### Computed electron affinity, ionisation energy and band gap for films that contain zinc

We calculate the electron affinity, ionisation energy and band gap of 16 films that contain zinc with HSE06, using VASP 6.6.1, and collect the results in the table below. The structures come from a prior relaxation with PBEsol.

```
crystal             crystal structure                     film  electron affinity (eV)  ionisation energy (eV)  band gap (eV)
ZnSnAs2(110)                    I-42d                    8.3 Å                     4.2                   5.231            1.0
Mg2ZnO3(10-10)                  P-3m1                   10.4 Å                     3.7                   4.903            1.2
ZnHgSe2(100)                        –  11 Å, Se at the surface                     4.3                   6.035            1.7
ZnCdHgTe3(010)                   Imm2                    9.0 Å                     3.6                   5.522            1.9
MgZnHgTe3(11-20)                 P3m1                   11.2 Å                     3.7                   5.683            2.0
ZnTe(110)                 zinc blende                    6.4 Å                     3.5                   5.689            2.2
ZnCdSe2(010)                       Cm                   10.3 Å                     3.7                   6.315            2.6
Mg2Zn2Se3O(11-20)                   –    8 Å, O at the surface                     3.3                   6.036            2.7
Zn3CdHgS5(11-20)                  R3m                    5.9 Å                     3.7                   6.532            2.8
ZnGeN2(010)                    Pna2_1                   12.8 Å                     3.9                   6.841            2.9
ZnBe3Se2S2(11-20)                 R3m                    9.0 Å                     3.4                   6.369            3.0
MgZnPI(11-20)                    P3m1                    4.3 Å                     3.0                   6.071            3.1
Mg2ZnCdO4(11-20)                 P3m1                    6.6 Å                     3.5                   6.717            3.2
Zn3Cd2Se2S3(11-20)                R3m                    4.0 Å                     3.1                   6.634            3.5
Mg5ZnO6(010)                     Cmmm                   19.0 Å                     1.5                   5.490            3.9
ZnS(11-20)                        R3m                    3.8 Å                     2.7                   6.919            4.2
```

- The band gap ranges from 1.0 eV for ZnSnAs2(110) to 4.2 eV for ZnS(11-20).
- The band gap mostly decreases as the electron affinity increases: a larger electron affinity usually comes with a smaller band gap.
- The tendency does not hold for ZnGeN2(010) and ZnCdHgTe3(010). With an electron affinity of 3.9 eV, ZnGeN2(010) exceeds ZnCdHgTe3(010) (3.6 eV) in this respect, but its band gap of 2.9 eV is larger than that of ZnCdHgTe3(010), which is 1.9 eV.
- Zn3CdHgS5(11-20) and ZnTe(110) form a further counterexample. Although Zn3CdHgS5(11-20) has the larger electron affinity (3.7 eV versus 3.5 eV), it has a larger band gap, with 2.8 eV against 2.2 eV for ZnTe(110).
- Crystals that contain sulfur, 4 in number, reach a mean band gap of 3.4 eV, while the others reach 2.4 eV.